## Calculated work function and density of states near the Fermi level of sheets that contain tantalum

The table summarizes optB86b-vdW results from VASP 6.6.1 for the work function and density of states near the Fermi level of 10 sheets that contain tantalum. Before these calculations, all structures were relaxed with PBE+D3(BJ).

| crystal | form | work function (eV) | DOS within 0.2 eV of the Fermi level (states/eV per atom) |
|---|---|---|---|
| TaS2 | parallel, S over a hollow | 6.1 | 0.743 |
| TaWS4 | 2 layers | 6.0 | 0.449 |
| TaW3S8 | 2 layers | 5.9 | 0.315 |
| TaSnSe2S2 | 2 layers | 5.6 | 0.409 |
| TaSnSe4 | single layer | 5.4 | 0.428 |
| Ta2PdSe5 | 2 layers | 5.2 | 0.185 |
| Zr3TaSe8 | single layer | 5.2 | 0.323 |
| ZrHfTaSe6 | 2 layers | 5.1 | 0.327 |
| TaSe2 | single layer | 4.8 | 0.618 |
| HfTaTe2S2 | 2 layers | 4.8 | 0.510 |

Taken as a group, the 5 crystals that contain sulfur show a mean work function of 5.7 eV. For the remaining crystals the mean is 5.1 eV. We find no consistent pattern linking the work function to the density of states near the Fermi level in this table.